Table of distance to the site's neighbours and change in volume per atom for point defects in crystals that contain tungsten

The table below lists the distance to the site's neighbours and change in volume per atom of 10 point defects in crystals that contain tungsten. All values were calculated with rev-vdW-DF2 in CP2K 2026.2.

| crystal | crystal structure | defect | mean distance to neighbours (Å) | change in volume (%) |
|---|---|---|---|---|
| W2Se3S | P3m1 | 25% Bi | 3.029 | 6.873 |
| WMo3Te4Se4 | P-6m2 | 25% Bi | 2.998 | 3.077 |
| TaW3Se8 | Pmm2 | 6.25% Bi | 3.009 | 2.633 |
| TaWSeS3 | P3m1 | Sb-doped, cell of 24 atoms | 2.809 | 2.579 |
| TiWSe4 | P-6m2 | Nb-doped, cell of 24 atoms | 2.611 | 1.078 |
| TaWS4 | P-3m1 | 12.5% As | 2.805 | 0.654 |
| NbWCN | P3m1 | 25% Ta | 2.231 | -0.235 |
| WMoS4 | P-6m2 | 11.1% Sc, −0.5% biaxial strain in the (0001) plane | 2.479 | -0.762 |
| WMoTe4 | P-3m1 | 12.5% P | 2.446 | -3.990 |
| WSnTe4 | P-6m2 | 25% Sb | 2.806 | -4.076 |

Where the change in volume per atom is larger, the distance to the site's neighbours is usually larger too. The tendency does not hold for NbWCN with 25% Ta and WSnTe4 with 25% Sb. Although the change in volume per atom is larger for NbWCN with 25% Ta, at -0.235 % compared with -4.076 %, its distance to the site's neighbours of 2.231 Å is smaller than the 2.806 Å of WSnTe4 with 25% Sb.